### Band gap and effective hole mass of crystals that contain sulfur

With PBE in PySCF, the band gap and effective hole mass were calculated for 10 crystals that contain sulfur. The results are listed in the table. Before these calculations, the structures had been relaxed with PBE+D3(BJ). The mean atomic mass is not a result of the calculations. It follows from the formula.

\begin{tabular}{lrrr}
\hline
crystal & mean atomic mass (u) & band gap (eV) & hole mass (mₑ) \\
\hline
WMoSe3S (Cm) & 91 & 0.776 & 0.8 \\
W2TeS3 (Pmc2\_1) & 99 & 0.740 & 0.8 \\
WMo2S6 (Cm) & 63 & 0.852 & 0.7 \\
WMoSe2S2 (P-6m2) & 84 & 0.562 & 0.7 \\
HfPtSe2S2 (Pm) & 99 & 0.419 & 0.7 \\
Cu2WSe2S2 (Fmm2) & 76 & 1.204 & 0.7 \\
HfS2 (CdI2 type) & 81 & 0.973 & 0.7 \\
Au2WS4 (P-42m) & 101 & 0.730 & 0.7 \\
HfSnSe3S (P3m1) & 94 & 0.486 & 0.6 \\
Hf3SeS5 (P31m) & 86 & 0.850 & 0.6 \\
\hline
\end{tabular}

On the whole, the band gap is smaller in crystals whose mean atomic mass is higher. The trend is not without exceptions. One exception is WMoSe3S compared with WMoSe2S2: WMoSe3S has the higher mean atomic mass of the two (91 u against 84 u), yet its band gap is larger (0.776 eV against 0.562 eV). At the top of the range in band gap stands Cu2WSe2S2, with 1.204 eV. At the bottom stands HfPtSe2S2, with 0.419 eV.

With PBE, band gaps usually come out smaller than measured values.